## Distance to the site's neighbours and substitution energy of point defects in crystals that contain sulfur

This table gathers calculated distance to the site's neighbours and substitution energy for 12 point defects in crystals that contain sulfur. The calculations were done in UPET with PET-OMat-S+D3(BJ).

```
crystal,crystal structure,defect,mean distance to neighbours (Å),substitution energy (eV)
ZrS2,CdI2 type,"Cl-doped, cell of 27 atoms",2.69,-0.814
WMoS4,P-6m2,"Nb-doped, +2% biaxial strain in the (0001) plane, cell of 24 atoms",2.45,-0.603
WSeS,P-6m2,"V-doped, cell of 36 atoms",2.47,-0.541
WMoSe2S2,P-6m2,"V-doped, cell of 24 atoms",2.48,-0.475
ZrSnSe3S,Cm,"Hf-doped, cell of 36 atoms",2.63,-0.046
MoS2,P6_3/mmc,"Sc-doped, +0.75% biaxial strain in the (0001) plane, cell of 24 atoms",2.47,0.141
Zn3In2S6,P3m1,"Al-doped, cell of 33 atoms",2.29,0.337
Mo2TeS3,P3m1,"Bi-doped, cell of 24 atoms",2.90,0.811
SiS2,CdI2 type,"Fe-doped, cell of 27 atoms",2.27,0.842
Mo2Se3S,P3m1,"I-doped, cell of 24 atoms",2.72,0.971
W2SeS3,P3m1,"N-doped, cell of 24 atoms",2.03,1.857
ZrHfSeS3,P3m1,"P-doped, cell of 24 atoms",2.57,2.649
```

Sorting by substitution energy leaves the distance to the site's neighbours without a clear pattern. The largest distance to the site's neighbours belongs to Bi-doped Mo2TeS3 (2.90 Å). The smallest distance to the site's neighbours belongs to N-doped W2SeS3 (2.03 Å). Averaged over the 4 crystals that contain tungsten, the distance to the site's neighbours is 2.36 Å. For the rest it is 2.57 Å.

The defect energies are for neutral defects, with atoms exchanged with the pure elements.